**Point defects in crystals that contain arsenic and their calculated defect formation energy and gap between filled and empty levels**

The table below lists the defect formation energy and gap between filled and empty levels of 11 point defects in crystals that contain arsenic, which we calculate with PBEsol in GPAW.

```
crystal     crystal structure                                                                       defect  defect formation energy (eV)  gap between filled and empty levels (eV)
AlInBAs3                 Imm2                                          Al-on-In antisite, cell of 30 atoms                          −0.7                                     0.323
AlIn4AsP4                 R3m                            Al-on-In antisite (site 3 of 4), cell of 30 atoms                          −0.6                                     0.555
Al5As3P2                 Imm2                             P-on-As antisite (site 1 of 2), cell of 30 atoms                          −0.3                                     1.279
AlGa4As5                  I-4                                          Al-on-Ga antisite, cell of 30 atoms                          −0.2                                     0.786
Al2In3As4P                R3m                            P-on-As antisite (next to 4 In), cell of 30 atoms                          −0.1                                     0.486
Al3SbAsP                 P3m1                                           As-on-P antisite, cell of 24 atoms                           0.2                                     0.366
Al3As2P                  P3m1                                           As-on-P antisite, cell of 24 atoms                           0.3                                     1.182
GaAlAs2                  P3m1  Al interstitial, −0.8% biaxial strain in the (0001) plane, cell of 37 atoms                           1.9                                     0.000
Al5SbAs2P2               Imm2                           Sb-on-Al antisite (next to 4 As), cell of 30 atoms                           2.5                                     0.000
Al3SbAs2                I-4m2                                                 Sb vacancy, cell of 29 atoms                           2.5                                     0.000
AlGaInAs3                Imm2                                                 Al vacancy, cell of 29 atoms                           3.7                                     0.000
```

The mean gap between filled and empty levels is 0.122 eV among the 3 crystals that contain antimony and 0.576 eV among the others. The table shows a general tendency for the defect formation energy to decrease as the gap between filled and empty levels increases, although not in every case. Compared with the Al-on-In antisite in AlInBAs3, the As-on-P antisite in Al3As2P has a larger gap between filled and empty levels, 1.182 eV against 0.323 eV, but a defect formation energy that is higher, 0.3 eV against −0.7 eV.